Unnamed-code calculations with r2SCAN supplied the elastic constant C44, shear modulus and Fermi velocity of the 10 crystals of space group P4/mmm tabulated below.

```
crystal,C44 (GPa),shear modulus (GPa),mean Fermi velocity (×10⁵ m/s)
TiTaAl2,127,78.88,4.5
TaAlIr2,162,144.75,7.4
TiAl,124,78.73,4.1
HfTiPC,98,123.63,6.1
Ta2RuW,94,110.09,4.3
HfZn2Ga,82,76.01,7.8
CuIr2W,170,134.00,5.5
TiIr2W,123,123.52,4.4
TaAl2Rh,119,79.51,5.3
Ta2PtW,108,87.82,4.1
```

In this set, the Fermi velocity does not follow the shear modulus in any recognizable way. Averaged over the 4 crystals that contain tungsten, the Fermi velocity is 4.6 ×10⁵ m/s, against 5.9 ×10⁵ m/s for the rest. Close in shear modulus at 123.63 GPa and 123.52 GPa, HfTiPC and TiIr2W stand well apart in Fermi velocity, at 6.1 ×10⁵ m/s and 4.4 ×10⁵ m/s.